Calculations with MACE-MPA-0 in MACE 0.3.16 gave the distance to the site's neighbours and change in volume per atom shown here. The set covers 8 point defects in crystals that contain sulfur.

| crystal | crystal structure | defect | mean distance to neighbours (Å) | change in volume (%) |
|---|---|---|---|---|
| Pb2TeS | R-3m | 14.3% Se, −1.5% biaxial strain in the (0001) plane | 3.10 | 0.4 |
| Cd4TeS3 | R-3m | In-doped, cell of 32 atoms | 2.75 | 0.4 |
| CuSbS2 | Pnma | Hf-doped, cell of 32 atoms | 2.49 | -1.5 |
| CuInS2 | P-4m2 | 10% Zn | 2.38 | -1.4 |
| NiS2 | Pa-3 | Se-doped, cell of 24 atoms | 2.38 | 1.1 |
| Zn5Se2S3 | I-4m2 | Ga-doped, cell of 50 atoms | 2.33 | -0.1 |
| PtS | P4_2/mmc | 6.25% P | 2.32 | -0.3 |
| Cu3AsS4 | Pmn2_1 | Co-doped, cell of 32 atoms | 2.24 | 0.4 |

Sorting by distance to the site's neighbours does not sort the change in volume per atom in any clear way. Top of the range in distance to the site's neighbours: Pb2TeS with 14.3% Se, 3.10 Å. Bottom: Co-doped Cu3AsS4, 2.24 Å.